**Point defects in crystals that contain niobium: gap between filled and empty levels and maximum atomic spin moment**

PBE+D3(BJ) calculations in VASP supply the gap between filled and empty levels and maximum atomic spin moment for the 7 point defects in crystals that contain niobium of this table.

| crystal | crystal structure | defect | gap between filled and empty levels (eV) | max. spin moment of an atom (μB) |
|---|---|---|---|---|
| NbSbI4Cl4 | Imm2 | I vacancy (1-fold site), cell of 29 atoms | 0.161 | 0.36 |
| NbCl4 | C2/m | Te-doped, cell of 30 atoms | 0.254 | 0.35 |
| NaLiNb2Br12 | Pc | S-doped, cell of 32 atoms | 0.350 | 0.33 |
| NbSeSBr2 | C2/m | Sb-doped, cell of 30 atoms | 0.158 | 0.32 |
| NbGaSe2S2 | Pm | Ga vacancy, cell of 23 atoms | 0.046 | 0.17 |
| NbS2Cl2 | C2/m | Nb vacancy, cell of 29 atoms | 0.000 | 0.17 |
| Nb2Br5Cl3 | Cm | Cl vacancy (site 2 of 3), cell of 29 atoms | 0.000 | 0.16 |

For the 3 crystals that contain sulfur, the mean gap between filled and empty levels comes to 0.068 eV. For the others it comes to 0.191 eV. In most cases, a crystal with a larger maximum atomic spin moment also has a larger gap between filled and empty levels. Compared with S-doped NaLiNb2Br12, the I vacancy in NbSbI4Cl4 has the larger maximum atomic spin moment (0.36 μB against 0.33 μB) and still the smaller gap between filled and empty levels (0.161 eV against 0.350 eV).